# Calculated gap between filled and empty levels and substitution energy for point defects in crystals that contain oxygen

Below, the gap between filled and empty levels and substitution energy are listed for 14 point defects in crystals that contain oxygen. These values were obtained from calculations with r2SCAN+D3(BJ)-ATM in the unnamed code.

```
crystal    crystal structure                      defect  gap between filled and empty levels (eV)  substitution energy (eV)
SrSiO3      cubic perovskite  Ca-doped, cell of 40 atoms                                       4.0                    −0.360
CdSnO3                   R-3  Al-doped, cell of 40 atoms                                       0.0                    −2.269
Na3VO4                 I-42m  Zr-doped, cell of 32 atoms                                       0.0                     2.107
MgO                rock salt  Rh-doped, cell of 54 atoms                                       1.1                     6.012
ZrO2                  P2_1/c  Bi-doped, cell of 48 atoms                                       0.3                     8.867
ScSbO4                   I-4  Lu-doped, cell of 48 atoms                                       4.2                     0.025
ZnGeO3                  Pnma  Ga-doped, cell of 40 atoms                                       0.0                     1.298
GeO2                    Pbcn  Cu-doped, cell of 24 atoms                                       0.0                     5.524
SiO2                P4_2/mnm  Sb-doped, cell of 24 atoms                                       0.0                     8.379
Ge2SnO6                   C2  Bi-doped, cell of 36 atoms                                       0.7                     2.591
YTaO4                   P2/c  Sr-doped, cell of 24 atoms                                       0.0                     4.892
Al4Bi2O9                Pbam  Cd-doped, cell of 30 atoms                                       0.0                     7.827
Ba2LaTaO6                R-3   N-doped, cell of 30 atoms                                       1.1                     5.375
TiO2                    Pnma   P-doped, cell of 24 atoms                                       0.3                     6.935
```

Of all crystals listed, Bi-doped ZrO2 has the highest substitution energy, at 8.867 eV, and Al-doped CdSnO3 the lowest, at −2.269 eV. Within this table, the gap between filled and empty levels gives no clear indication of the substitution energy. Only neutral defects were considered, and their energies were obtained for atoms exchanged with the pure elements.